# Computed density of states near the Fermi level and work function across films that contain silicon

In the following table, 7 films that contain silicon are compared by their density of states near the Fermi level and work function, each value calculated with rVV10 in VASP. All calculations start from structures relaxed earlier with PBE.

```
crystal         crystal structure    film  DOS within 0.2 eV of the Fermi level (states/eV per atom)  work function (eV)
LaMnSi(100)                P4/nmm   8.0 Å                                                      1.109                3.18
HfSi(100)                    Pnma   3.5 Å                                                      0.887                3.51
ZrTiSi2(010)               P2_1/m   5.6 Å                                                      0.537                4.09
TiMoSi4(110)                 F222   8.2 Å                                                      0.539                4.43
TiSi2(001)                   Cmcm   9.0 Å                                                      0.366                4.64
VCo2NiSi2(100)             Pmn2_1   3.6 Å                                                      0.883                4.76
CoSi2(111)               fluorite  15.5 Å                                                      0.482                5.19
```

Of all the entries, CoSi2(111) reaches the largest work function and LaMnSi(100) the smallest work function, at 5.19 eV and 3.18 eV respectively. On the whole, a larger work function goes with a lower density of states near the Fermi level in this table. An exception to the tendency is found in VCo2NiSi2(100) and ZrTiSi2(010), where the work function is larger for VCo2NiSi2(100) (4.76 eV versus 4.09 eV) while the density of states near the Fermi level of VCo2NiSi2(100) is higher (0.883 states/eV per atom versus 0.537 states/eV per atom).